Calculated values of density and volume per atom are given for 16 crystals that contain silicon. All calculations were carried out in UPET 0.3.1 at the PET-OMAD-S level.

| crystal | density (g/cm³) | volume per atom (Å³) |
|---|---|---|
| GeSiC2 (P3m1) | 4.7 | 11.110 |
| CoNiSiGe (P2_1) | 7.9 | 11.502 |
| WSiC2 (I-42d) | 8.5 | 11.571 |
| CrSi2 (P6_222) | 5.2 | 11.597 |
| Si7GeC6 (Cm) | 3.4 | 11.876 |
| ZrHf2Si2GeN8 (C2) | 6.9 | 11.896 |
| AlRu3Si2 (P-3m1) | 8.6 | 12.457 |
| PtMoSi (I4mm) | 12.5 | 14.101 |
| TiTaSi4 (P2_1/m) | 6.6 | 14.238 |
| ZrTi3Si8 (Pmm2) | 4.4 | 14.511 |
| PdSi (Pnma) | 7.7 | 14.527 |
| Si3C (R3) | 2.7 | 14.533 |
| Al2Si (I4/mmm) | 3.0 | 15.345 |
| TaNbSi2 (Amm2) | 8.7 | 15.670 |
| Hf4Si3Ge (Cmmm) | 10.3 | 17.469 |
| InSi (I-4m2) | 5.7 | 20.749 |

The lowest density was calculated for Si3C, 2.7 g/cm³, whereas PtMoSi reaches the highest density in the set, 12.5 g/cm³. The volumes per atom and densities in the table show no consistent connection. The density is given by the mean atomic mass divided by the volume per atom. With the mass in u and the volume in Å³, the quotient is multiplied by 1.6605 to obtain g/cm³. For PtMoSi and TiTaSi4, the volumes per atom agree closely (14.101 Å³ and 14.238 Å³), while the density is 12.5 g/cm³ for the first and 6.6 g/cm³ for the second.